We calculate the distance to the site's neighbours, change in volume per atom and substitution energy of 9 silver-doped crystals with r2SCAN, using the unnamed code, and collect the values in the table below.

| crystal | crystal structure | defect | mean distance to neighbours (Å) | change in volume (%) | substitution energy (eV) |
|---|---|---|---|---|---|
| Zn2HgTe2Se | Cm | Ag-doped, +4.5% biaxial strain in the (10-10) plane, cell of 24 atoms | 2.70 | −1.385 | 0.67 |
| Zn5CdO6 | P3m1 | Ag-doped, cell of 48 atoms | 2.22 | 1.127 | 4.05 |
| ZnGeN2 | Pna2_1 | Ag-doped, cell of 32 atoms | 2.22 | 1.741 | 3.80 |
| MgZnO2 | P-4m2 | Ag-doped, cell of 32 atoms | 2.19 | 1.631 | 6.59 |
| CoNi3Si8 | Cmmm | Ag-doped, cell of 24 atoms | 2.49 | 4.720 | 3.97 |
| ZnSnAs2 | I-42d | Ag-doped, cell of 32 atoms | 2.54 | 0.681 | 1.42 |
| ZrWMo2Si4 | Pmm2 | Ag-doped, cell of 32 atoms | 2.58 | 0.235 | 0.93 |
| CdSnP2 | I-42d | Ag-doped, cell of 32 atoms | 2.49 | −0.791 | 1.36 |
| CuPd | CsCl type | Ag-doped, cell of 32 atoms | 2.61 | 0.432 | 0.14 |

The substitution energy ranges from 0.14 eV for Ag-doped CuPd to 6.59 eV for Ag-doped MgZnO2. On the whole, the substitution energy falls as the distance to the site's neighbours rises, with some exceptions. Ag-doped Zn2HgTe2Se and Ag-doped CuPd go against this tendency: Ag-doped Zn2HgTe2Se has the larger distance to the site's neighbours (2.70 Å against 2.61 Å), yet its substitution energy is higher (0.67 eV against 0.14 eV). The energies given are for neutral defects whose atoms are exchanged with the pure elements.